Below are 7 antimony-doped crystals that contain arsenic with their substitution energy and gap between filled and empty levels, as calculated in VASP 6.6.1 with r2SCAN.

```
crystal      crystal structure                      defect  substitution energy (eV)  gap between filled and empty levels (eV)
LiAsF6                     R-3  Sb-doped, cell of 32 atoms                     -1.40                                       6.3
Al5In2As4P3                R3m  Sb-doped, cell of 42 atoms                      0.83                                       1.6
In6As5P                   P3m1  Sb-doped, cell of 48 atoms                      0.53                                       0.1
CdGeAs2                  I-42d  Sb-doped, cell of 40 atoms                      1.12                                       0.0
GaIn3As4                   R3m  Sb-doped, cell of 32 atoms                      0.67                                       0.0
GaAs               zinc blende  Sb-doped, cell of 32 atoms                      2.76                                       0.0
ZnSiAs2                  I-42d  Sb-doped, cell of 32 atoms                      1.64                                       0.0
```

The highest substitution energy in the table belongs to Sb-doped GaAs (2.76 eV), the lowest substitution energy to Sb-doped LiAsF6 (-1.40 eV). On the whole, the gap between filled and empty levels and the substitution energy move in opposite directions: a larger gap between filled and empty levels tends to come with a lower substitution energy. Sb-doped Al5In2As4P3 and Sb-doped In6As5P go the other way. Although the gap between filled and empty levels of Sb-doped Al5In2As4P3 (1.6 eV) is larger than that of Sb-doped In6As5P (0.1 eV), the substitution energy of Sb-doped Al5In2As4P3 (0.83 eV) is higher than that of Sb-doped In6As5P (0.53 eV). The defect energies refer to neutral defects, with atoms taken from or given to the pure elements.